# Table of electron affinity, ionisation energy and band gap for sheets that contain sulfur

Below you will find 14 sheets that contain sulfur, each with its electron affinity, ionisation energy and band gap as calculated in VASP with HSE06. The crystal structures themselves had been relaxed beforehand with a different method, PBE.

| crystal | electron affinity (eV) | ionisation energy (eV) | band gap (eV) |
|---|---|---|---|
| Ge4SeS3 | 3.1 | 5.1 | 2.082 |
| As4Se5S | 3.5 | 6.2 | 2.695 |
| Hf2TiSe2S4 | 5.1 | 6.3 | 1.155 |
| Zr2Hf2Se5S3 | 4.9 | 6.3 | 1.394 |
| MnBi2S4 | 4.6 | 6.4 | 1.808 |
| Pt3Se4S2 | 4.3 | 6.4 | 2.140 |
| Hf2TiSeS5 | 5.2 | 6.4 | 1.242 |
| In8TeSe4S3 | 4.2 | 6.5 | 2.304 |
| Bi6TeSe3S5 | 4.9 | 6.5 | 1.547 |
| Bi4Se3S3 | 5.1 | 6.6 | 1.450 |
| HfS3 | 4.5 | 6.6 | 2.046 |
| ZrTiPtS6 | 4.9 | 6.6 | 1.691 |
| Sn2Se3S | 5.3 | 6.7 | 1.423 |
| Bi2S3 | 5.2 | 6.9 | 1.719 |

Of the crystals in the table, Sn2Se3S has the largest electron affinity (5.3 eV) and Ge4SeS3 the smallest electron affinity (3.1 eV). As a rough guide, the crystals whose band gap is larger are mostly the ones whose electron affinity is smaller. The tendency does not hold for Bi2S3 and Zr2Hf2Se5S3. Although Bi2S3 has a larger band gap (1.719 eV against 1.394 eV), its electron affinity (5.2 eV) is larger than that of Zr2Hf2Se5S3 (4.9 eV). Although Ge4SeS3 and HfS3 hardly differ in band gap (2.082 eV, 2.046 eV), they differ clearly in electron affinity (3.1 eV, 4.5 eV).